The following 6 films that contain cobalt are shown with maximum atomic spin moment and density of states near the Fermi level. The calculations used HISS and were run in the unnamed plane-wave code. All calculations start from structures relaxed with PBEsol.

| crystal | crystal structure | film | max. spin moment of an atom (μB) | DOS within 0.2 eV of the Fermi level (states/eV per atom) |
|---|---|---|---|---|
| Al4Co3Ni2Ru3(100) | P2/m | 12.1 Å | 1.8 | 0.210 |
| Al3Co3Cu3Ir(11-20) | – | 8 Å, Co at the surface | 2.1 | 0.264 |
| Co3Rh2(0001) | – | 10 Å, Rh at the surface | 2.1 | 0.280 |
| Co3Ir2(0001) | – | 10 Å, Ir at the surface | 2.1 | 0.251 |
| Fe2Co3(0001) | – | 10 Å, Fe at the surface | 3.1 | 0.278 |
| Mn2GaCo(110) | F-43m | 6.0 Å | 4.2 | 0.186 |

Knowing the maximum atomic spin moment of a crystal here says little about its density of states near the Fermi level.